Density and maximum zone-centre phonon frequency without LO shift of crystals of space group R3 that contain germanium

The density and maximum zone-centre phonon frequency without LO shift listed here for 9 crystals of space group R3 that contain germanium are calculated values. We obtained them with MACE-MPA-0 in MACE. The column with the mean atomic mass was not calculated. It is simply worked out from the chemical formula.

```
crystal,mean atomic mass (u),density (g/cm³),"max. phonon at Γ, no LO shift (cm⁻¹)"
Ir4Si3Ge,115.7,14.176,320
Pt3RuSi3Ge,105.4,12.171,238
Pd3RuSi3Ge,72.2,8.540,279
Co4SiGe3,60.2,8.360,371
Pd4Si3Ge,72.8,8.302,230
Ni3RuSi3Ge,54.3,7.443,326
Co4Si3Ge,49.1,7.319,404
Mg2WGeO6,40.1,5.691,780
Cu2SiGeO6,32.4,5.539,661
```

As a rule, the mean atomic mass is lower where the maximum zone-centre phonon frequency without LO shift is higher. This is a tendency, not a strict law. Ir4Si3Ge and Pd4Si3Ge go against this tendency. Ir4Si3Ge has the higher maximum zone-centre phonon frequency without LO shift of the two (320 cm⁻¹ against 230 cm⁻¹), yet its mean atomic mass (115.7 u) is higher than that of Pd4Si3Ge (72.8 u). The maximum zone-centre phonon frequency without LO shift ranges from 230 cm⁻¹ for Pd4Si3Ge to 780 cm⁻¹ for Mg2WGeO6. Moving one element down a group of the periodic table while keeping the rest fixed gives Ni3RuSi3Ge 326 cm⁻¹, Pd3RuSi3Ge 279 cm⁻¹, Pt3RuSi3Ge 238 cm⁻¹. The maximum zone-centre phonon frequency without LO shift drops at every step.